Calculations with r2SCAN, performed in VASP, provide the electron affinity, minimum direct gap and ionisation energy of the 10 films that contain oxygen shown below. Before these calculations, all structures had been relaxed using LDA.

```
crystal         crystal structure                     film  electron affinity (eV)  minimum direct gap (eV)  ionisation energy (eV)
Si6SbN5O3(110)                  –  14 Å, Sb at the surface                     4.3                      2.0                    5.17
NbBO4(110)               I4_1/amd                    8.7 Å                     5.0                      3.2                    8.21
LaTaO4(001)                P2_1/c                    7.6 Å                     1.3                      4.6                    5.87
HfO2(001)                  rutile                    8.0 Å                     1.6                      3.8                    5.39
AlGaO3(11-20)                 R3c                    9.7 Å                     4.4                      3.0                    7.35
AgTcO4(001)                I4_1/a                   11.1 Å                     5.7                      1.4                    6.97
ZrHfO4(110)                I4_1/a                    7.1 Å                     1.9                      4.1                    5.95
V2O5(010)                    Pmmn                   11.6 Å                     5.5                      1.5                    6.50
GeO2(0001)                 P3_121                    7.5 Å                     5.1                      3.5                    8.58
CsKO(110)            half-Heusler                   11.7 Å                     0.8                      1.4                    2.18
```

The highest ionisation energy belongs to GeO2(0001) (8.58 eV), the lowest to CsKO(110) (2.18 eV). In most cases, a crystal with a larger electron affinity than another also has the higher ionisation energy of the two. Against this tendency, the ionisation energy of Si6SbN5O3(110) is lower than that of LaTaO4(001), 5.17 eV as opposed to 5.87 eV, even though Si6SbN5O3(110) has the larger electron affinity of the two (4.3 eV as opposed to 1.3 eV).